**Density, volume per atom and Poisson's ratio of crystals that contain indium, calculated values**

The table below lists the density, volume per atom and Poisson's ratio of 16 crystals that contain indium. I calculated all values with PET-OMat-S+D3(BJ) in UPET.

| crystal | structure | density (g/cm³) | volume per atom (Å³) | Poisson's ratio |
|---|---|---|---|---|
| NaIn2AgSe4 | I-4 | 4.9 | 28.92 | 0.40 |
| In2AgAsTe2 | I-4m2 | 5.8 | 31.74 | 0.35 |
| Sc2Al2GaInN6 | Cm | 4.5 | 12.64 | 0.33 |
| In6Te3Se2S | Cm | 5.5 | 31.77 | 0.30 |
| In3BN4 | Cmc2_1 | 6.9 | 12.42 | 0.29 |
| Al3In3Bi3AsP2 | Cm | 5.6 | 29.19 | 0.29 |
| AlGaInAs3 | Cm | 4.9 | 24.64 | 0.28 |
| Ga2In4As3P3 | Cm | 5.1 | 25.10 | 0.28 |
| AlGa2In2P5 | R3m | 4.1 | 22.27 | 0.28 |
| GaIn3Te2Se2 | Cm | 5.5 | 31.34 | 0.27 |
| Ga3InTeSe3 | P3m1 | 5.3 | 27.00 | 0.27 |
| GaInSeS | Cm | 5.1 | 23.83 | 0.26 |
| ZnAlInSe4 | I-4 | 5.0 | 24.96 | 0.26 |
| Ga3InTe2Se2 | P3m1 | 5.4 | 28.39 | 0.25 |
| YScInN3 | Cmcm | 6.3 | 12.83 | 0.24 |
| CsInP2S6 | Imm2 | 3.1 | 26.57 | 0.23 |

I find the highest Poisson's ratio for NaIn2AgSe4 (0.40) and the lowest for CsInP2S6 (0.23). No clear tendency links the volume per atom to the Poisson's ratio among these crystals.